### Point defects in crystals that contain lanthanum compared by distance to the site's neighbours and change in volume per atom

Here 14 point defects in crystals that contain lanthanum are set side by side by their distance to the site's neighbours and change in volume per atom. Every value was computed with SevenNet-l3i5 using SevenNet 0.13.0.

```
crystal	crystal structure	defect	mean distance to neighbours (Å)	change in volume (%)
La2O3	P-3m1	5.56% Si	2.9565	4.64
LaLuY2O6	Pm	Sr-doped, cell of 30 atoms	2.6113	3.85
LaY2N3	P-3m1	S-doped, cell of 24 atoms	2.7112	3.33
LaAlO3	R-3c	7.14% Pb	2.1383	3.18
LaCuSO	P4/nmm	Cl-doped, cell of 32 atoms	3.0911	2.03
BaLa2PdO5	P4/mbm	In-doped, cell of 36 atoms	2.0797	1.36
LaPt2Si2	P4/nmm	12.5% Ge	2.5480	0.96
LaCO	C2/m	B-doped, cell of 24 atoms	1.3779	0.55
La2Co3	Cmce	5.56% Fe	2.4111	0.42
La	hcp	Y-doped, +0.8% biaxial strain in the (0001) plane, cell of 36 atoms	3.6948	-0.26
LaRu2	cubic Laves	Cu-doped, cell of 24 atoms	2.7457	-0.26
Li6LaYBi4	P2/m	Sb-doped, cell of 24 atoms	3.0731	-0.84
La3Ni2O6	I4/mmm	F-doped, cell of 33 atoms	2.5030	-0.87
KLaF4	Pmn2_1	Ca-doped, cell of 24 atoms	2.2779	-3.83
```

In this set of crystals, the change in volume per atom does not appear to depend in any clear way on the distance to the site's neighbours. Averaged over the 7 crystals that contain oxygen, the change in volume per atom comes to 2.11 %. The remaining crystals average −0.07 %. Ca-doped KLaF4 has the smallest change in volume per atom in the table (−3.83 %), and La2O3 with 5.56% Si the largest (4.64 %). A near tie in distance to the site's neighbours (2.7112 Å for S-doped LaY2N3, 2.7457 Å for Cu-doped LaRu2) does not carry over to the change in volume per atom, which is 3.33 % for S-doped LaY2N3 and −0.26 % for Cu-doped LaRu2.